Calculated volume per atom, density and band gap for crystals that contain hydrogen

We calculated the volume per atom, density and band gap of 10 crystals that contain hydrogen with r2SCAN. The calculations were run in VASP 6.6.1, and the results are collected in the table below. The mean atomic mass listed here follows from the formula alone and is not an output of the calculations.

```
crystal,structure,volume per atom (Å³),density (g/cm³),band gap (eV),mean atomic mass (u)
Nb3Au2H,I-4m2,15.5,12.0,0.00,112
CsH,I4mm,32.5,3.4,2.90,67
H2CI2,Fmm2,23.6,3.8,3.22,54
CsH,NiAs type,32.6,3.4,2.59,67
ZrH,P4_2/mmc,13.1,5.8,0.00,46
KH3F4,R-3c,11.3,2.2,8.52,15
LaH3O3,P6_3,10.1,4.5,4.37,27
H3F2,P1,11.5,1.2,9.38,8
CsH,R3m,27.8,4.0,3.17,67
HBr,I4/mmm,24.1,2.8,1.72,40
```

The mean atomic mass and the band gap tend to run in opposite directions here. Where the mean atomic mass is higher, the band gap is mostly smaller. Compare CsH (I4mm) with ZrH: the mean atomic mass of CsH (I4mm) is higher (67 u against 46 u), while its band gap is larger (2.90 eV against 0.00 eV). This runs against the tendency. Another case that does not follow the tendency involves CsH (R3m) and HBr. With 67 u, the mean atomic mass of CsH (R3m) is higher than the 40 u of HBr, while the band gap of CsH (R3m) is larger, 3.17 eV against 1.72 eV.